**Films that contain oxygen: minimum direct gap, electron affinity and surface energy**

We ran PBEsol calculations in GPAW for 13 films that contain oxygen. The table shows the resulting minimum direct gap, electron affinity and surface energy.

```
crystal          crystal structure    film  minimum direct gap (eV)  electron affinity (eV)  surface energy (J/m²)
In2O3(010)                    Pbcn  11.1 Å                      0.3                     6.1                   1.44
CdO(11-20)                wurtzite   7.3 Å                      0.7                     5.3                   0.84
CdSnO3(001)                   C2/m  21.1 Å                      0.9                     6.1                   0.99
Sc2TeSeO(11-20)                R3m   3.7 Å                      1.4                     4.2                   0.54
Bi2SeO2(100)                I4/mmm   7.7 Å                      1.6                     3.5                   0.57
HfTeO(11-20)                  P3m1   7.1 Å                      1.6                     4.2                   0.48
CsInO2(11-20)             P6_3/mmc   6.8 Å                      2.1                     2.1                   0.40
Ta2O5(110)                    Cmmm  11.0 Å                      2.8                     4.2                   0.70
NaHO(110)                   P2_1/m   9.4 Å                      3.0                     1.4                   0.17
Mg5ZnO6(100)                  C2/m  12.7 Å                      3.4                     1.9                   0.98
YAlO3(100)                    Pnma   8.0 Å                      3.5                     2.8                   1.62
ZrTiO4(010)                 P2_1/m   3.6 Å                      3.7                     4.2                   0.57
Sc2Si2O7(110)                 C2/m  10.2 Å                      4.3                     3.0                   0.96
```

Of all entries, Sc2Si2O7(110) has the largest minimum direct gap, 4.3 eV. In2O3(010) has the smallest one, 0.3 eV. On the whole, the electron affinity is smaller in crystals whose minimum direct gap is larger. Compare ZrTiO4(010) (minimum direct gap 3.7 eV, electron affinity 4.2 eV) with CsInO2(11-20) (minimum direct gap 2.1 eV, electron affinity 2.1 eV). Here the crystal with the larger minimum direct gap has the larger electron affinity.